SIESTA calculations at the LDA level supplied the density, density of states near the Fermi level and mean nearest-neighbour distance of the 15 crystals of space group R3m collected here. Mean atomic masses are fixed by the formula alone and are not outputs of the calculations.

| crystal | mean atomic mass (u) | density (g/cm³) | DOS within 0.2 eV of the Fermi level (states/eV per atom) | mean nearest-neighbour distance (Å) |
|---|---|---|---|---|
| MgPbSeC | 80.6 | 5.946 | 0.3 | 2.3170 |
| MgRuP2 | 46.8 | 3.885 | 0.8 | 2.2990 |
| GaSbTeSe2 | 95.4 | 6.313 | 0.1 | 2.7627 |
| ScGe2BiTe5 | 115.2 | 6.603 | 0.1 | 2.8796 |
| ZrTiCN | 41.3 | 6.357 | 0.3 | 2.1830 |
| Si3Sn2C5 | 38.2 | 4.896 | 0.1 | 1.8633 |
| B2AsN | 27.6 | 4.805 | 0.0 | 1.7069 |
| CaSiGe | 46.9 | 3.539 | 0.2 | 2.6473 |
| ZrNbCN | 52.5 | 7.688 | 0.3 | 2.2263 |
| NbSi4Ge4C | 50.8 | 4.450 | 0.4 | 2.2538 |
| Ge2Pb5C3 | 121.7 | 8.934 | 0.3 | 2.4590 |
| Ti4NbC2N3 | 35.0 | 6.036 | 0.4 | 2.1136 |
| Si3C2 | 21.7 | 3.077 | 0.2 | 1.9170 |
| Ga2TeSe2 | 85.0 | 6.296 | 0.3 | 2.6195 |
| CdCoSe2 | 82.3 | 6.142 | 0.8 | 2.3793 |

No other crystal in the table reaches the mean nearest-neighbour distance of ScGe2BiTe5, 2.8796 Å, and none falls below that of B2AsN, 1.7069 Å. In most rows, mean nearest-neighbour distance and mean atomic mass move together: a larger mean nearest-neighbour distance usually comes with a higher mean atomic mass.

CaSiGe and MgPbSeC do not fit the pattern. The mean nearest-neighbour distance of CaSiGe, 2.6473 Å, is larger than that of MgPbSeC, 2.3170 Å, but its mean atomic mass is lower: 46.9 u versus 80.6 u. The same holds for MgRuP2 compared with ZrNbCN. Although MgRuP2 has a larger mean nearest-neighbour distance (2.2990 Å versus 2.2263 Å), its mean atomic mass of 46.8 u is lower than the value of 52.5 u for ZrNbCN.